Crystals of space group I-42m compared by band gap and minimum optical phonon frequency

Calculated with r2SCAN in GPAW 26.7.0, the band gap and minimum optical phonon frequency of 19 crystals of space group I-42m are collected in the table below.

| crystal | band gap (eV) | min. optical phonon at Γ (cm⁻¹) |
|---|---|---|
| CdAu2SiS4 | 0.51 | −48 |
| Si7Sn | 0.66 | 116 |
| Si7Ge | 0.69 | 137 |
| CdCu2SiTe4 | 0.75 | 45 |
| CdAu2SiTe4 | 0.00 | 13 |
| Cu2ZnSnSe4 | 0.00 | 59 |
| K2CdSiS4 | 1.90 | 47 |
| AlCd2AgTe4 | 1.39 | 33 |
| AlCd2AuTe4 | 0.90 | 24 |
| LiAlCd2Te4 | 2.07 | 45 |
| Ga3AlAs4 | 1.34 | 86 |
| Cu2HgSiTe4 | 0.34 | 36 |
| KAg2PS4 | 1.54 | 35 |
| KNa2PS4 | 2.95 | 70 |
| Li2CdSiTe4 | 1.64 | 43 |
| AlCd2CuTe4 | 1.31 | 46 |
| AlGaIn2Se4 | 0.00 | −48 |
| Al4SbAs2P | 1.55 | 98 |
| In4SbAs2P | 0.23 | 52 |

Sorting by band gap does not bring the minimum optical phonon frequencies into any recognisable pattern. Splitting the table, the 3 crystals that contain gold average −4 cm⁻¹ in minimum optical phonon frequency, while the remaining ones average 56 cm⁻¹. Negative entries in the phonon frequency table denote imaginary frequencies. Any such entry means the structure is not stable in this form. Whether every crystal listed here can actually be made is not something these calculations establish. Some of them exist only on paper.